# Computed minimum direct gap and volume per atom, crystals that contain carbon

The table below gives calculated minimum direct gap and volume per atom for 11 crystals that contain carbon, obtained with PBEsol as implemented in SIESTA. The column giving mean atomic mass is obtained from each formula and is not an outcome of the calculations.

| crystal | minimum direct gap (eV) | mean atomic mass (u) | volume per atom (Å³) |
|---|---|---|---|
| In4SeC2S (I-4) | 0.53 | 74.3 | 21.44 |
| LaCO (C2/m) | 2.81 | 55.6 | 16.89 |
| CaCN2 (R-3m) | 4.24 | 20.0 | 14.39 |
| SiPbC2 (R3m) | 1.03 | 64.8 | 14.25 |
| KCaCO3F (P-6m2) | 4.56 | 22.6 | 14.05 |
| BiCN2F (Cmcm) | 1.41 | 53.6 | 12.78 |
| Na2CO3 (C2/m) | 4.05 | 17.7 | 11.46 |
| SiC (Imm2) | 1.08 | 20.0 | 10.98 |
| SiC (Iba2) | 1.82 | 20.0 | 10.05 |
| MnCO3 (R-3c) | 2.14 | 23.0 | 9.95 |
| CO2 (P6_222) | 6.17 | 14.7 | 8.14 |

As a rule, though not without exception, a higher mean atomic mass is accompanied by a larger volume per atom in this set. One counter-example is BiCN2F, whose mean atomic mass of 53.6 u is higher than the 20.0 u of CaCN2. Even so, its volume per atom is smaller, at 12.78 Å³ compared with 14.39 Å³.